We calculated the band gaps of 11 crystals that contain fluorine with MS2 in GPAW. The table reports the results. Before these calculations, the structures were relaxed with r2SCAN. No calculation enters the mean atomic mass. It is derived from the formula of each crystal.

```
crystal                    mean atomic mass (u)  band gap (eV)
YAlF6 (P4/mmm)                               29           6.91
RbMgF3 (cubic perovskite)                    33           7.93
InF3 (R-3c)                                  43           4.65
KMgF3 (cubic perovskite)                     24           7.91
Cs2ZrZn3F12 (R-3m)                           43           3.96
YAl3F12 (Im-3m)                              25           7.65
K2SnF6 (Fm-3m)                               35           6.16
NaLiMg2F6 (Amm2)                             19           7.63
CsNa2ScF6 (I4/m)                             34           5.37
CsRb2ScF6 (I4/m)                             46           6.57
CsRbAg2F6 (I422)                             55           0.00
```

As a rule, a higher mean atomic mass goes with a smaller band gap, though the rule need not hold for every pair. The tendency does not hold for RbMgF3 and NaLiMg2F6. Although the mean atomic mass is higher for RbMgF3, at 33 u compared with 19 u, its band gap of 7.93 eV is larger than the 7.63 eV of NaLiMg2F6.